This entry covers 11 crystals of space group I-4m2 that contain tellurium. Their density and volume per atom were calculated with LDA, using VASP 6.6.1.

```
crystal,density (g/cm³),volume per atom (Å³)
MgZn4Te5,5.45,28.130
Sc2GeTe2Se2,5.56,24.541
Sc2GeTe4,5.85,27.298
Zn4CdTe5,5.95,28.225
Ga2GeTe2Se2,6.36,23.302
GeSb2Te2Se2,6.40,27.049
GeSb2Te4,6.49,30.190
GeBiSbTe4,6.95,31.171
SnBi2Te4,7.40,33.581
GeBi2Te2Se2,7.54,28.452
Hg5TeSe4,8.22,29.235
```

The largest volume per atom here is 33.581 Å³, for SnBi2Te4. The smallest is 23.302 Å³, for Ga2GeTe2Se2. In this table, the density tends to be higher where the volume per atom is larger. MgZn4Te5 has a larger volume per atom than Ga2GeTe2Se2, at 28.130 Å³ against 23.302 Å³. Yet its density is lower, at 5.45 g/cm³ against 6.36 g/cm³. Density in g/cm³ is 1.6605 times the mean atomic mass in u, divided by the volume per atom in Å³. The 3 crystals that contain bismuth have a mean volume per atom of 31.068 Å³. The others have a mean of 27.246 Å³. The volume per atom hardly separates Zn4CdTe5 (28.225 Å³) from GeBi2Te2Se2 (28.452 Å³). The density does, with 5.95 g/cm³ against 7.54 g/cm³. Volumes from LDA tend to be slightly too small. The densities are then slightly too high.